# On the volume per atom and shortest interatomic distance of crystals of the Cu3Au type

In this section we turn to 14 crystals of the Cu3Au type, whose volume per atom and shortest interatomic distance were calculated with PBEsol using the unnamed code and are set out in the table below. The mean atomic mass is listed alongside the calculated values, although it follows simply from the composition given by the formula.

```
crystal  volume per atom (Å³)  shortest distance (Å)  mean atomic mass (u)
Ni3Si                   10.37                   2.45                 51.04
MnNi3                   10.75                   2.48                 57.75
Mn3Rh                   11.22                   2.51                 66.93
TaCo3                   11.56                   2.54                 89.44
Cu3Pt                   12.34                   2.59                 96.43
Fe3Pt                   12.37                   2.59                 90.65
MnPt3                   14.53                   2.74                160.04
InPd3                   15.64                   2.81                108.52
CuAu3                   15.69                   2.81                163.61
YPt3                    16.77                   2.87                168.54
SrPb3                   30.18                   3.50                177.30
La3Tl                   30.75                   3.52                155.28
SrBi3                   30.99                   3.53                178.64
Ca3Pb                   31.11                   3.53                 81.86
```

The volumes per atom range from 10.37 Å³ for Ni3Si up to 31.11 Å³ for Ca3Pb. Comparing the shortest interatomic distance with the volume per atom, one finds that the two mostly rise together, a larger shortest interatomic distance going with a larger volume per atom in most of the table. A mean volume per atom of 12.17 Å³ is found for the 3 crystals that contain manganese, and of 19.80 Å³ for the rest.